Computed density and mean nearest-neighbour distance of selected crystals that contain ruthenium

For 9 crystals that contain ruthenium, the table reports the density and mean nearest-neighbour distance, computed at the vdW-DF-C09 level in SIESTA 5.4.2.

| crystal | density (g/cm³) | mean nearest-neighbour distance (Å) |
|---|---|---|
| Ir3Ru (Imm2) | 20.121 | 2.6801 |
| RuW (WC type) | 16.146 | 2.7312 |
| IrRu5 (R32) | 14.271 | 2.6445 |
| PtIr2RuSi4 (Pm) | 11.560 | 2.4244 |
| VRu3 (Cu3Au type) | 10.999 | 2.6639 |
| MnRu (WC type) | 10.750 | 2.5314 |
| Al2Ru (I4/mmm) | 6.167 | 2.5987 |
| NiRu3Si8 (Pm-3m) | 5.503 | 2.3614 |
| CoNiRuSi6 (P3m1) | 5.221 | 2.3296 |

Within the table, the mean nearest-neighbour distance is largest for RuW, at 2.7312 Å, and smallest for CoNiRuSi6, at 2.3296 Å. Across the table, the mean nearest-neighbour distance mostly rises with the density, though not in every case. PtIr2RuSi4 and Al2Ru run against the tendency: with a density of 11.560 g/cm³ against 6.167 g/cm³, PtIr2RuSi4 has the higher density, whereas its mean nearest-neighbour distance, 2.4244 Å against 2.5987 Å, is smaller.